Calculated band gap and maximum atomic spin moment of crystals of three elements

The following data cover 9 crystals of three elements. Their band gap and maximum atomic spin moment were calculated with PBEsol0, using VASP 6.6.1. Each structure had first been relaxed with r2SCAN. The mean atomic mass is not a calculated result but follows from the formula.

| crystal | structure | band gap (eV) | mean atomic mass (u) | max. spin moment of an atom (μB) |
|---|---|---|---|---|
| Na4CuO3 | Cc | 3.08 | 25 | 0.589 |
| MnSeO4 | Cmcm | 3.44 | 33 | 4.589 |
| RbVBr3 | P6_3/mmc | 3.87 | 75 | 2.667 |
| CsVBr3 | P6_3/mmc | 3.96 | 85 | 2.668 |
| CsVI3 | P6_3/mmc | 3.99 | 113 | 2.676 |
| GeNi2O4 | spinel | 4.38 | 36 | 1.700 |
| TiNiO3 | R-3 | 4.67 | 31 | 1.703 |
| ZrNiO3 | R-3 | 5.28 | 40 | 1.721 |
| MnSO4 | Cmcm | 5.65 | 25 | 4.616 |

Of the crystals listed, MnSO4 has the largest maximum atomic spin moment (4.616 μB) and Na4CuO3 the smallest maximum atomic spin moment (0.589 μB). Within this set of crystals, the band gap cannot be read off from the maximum atomic spin moment. The 3 crystals that contain nickel have a mean maximum atomic spin moment of 1.708 μB, against 2.968 μB for the rest.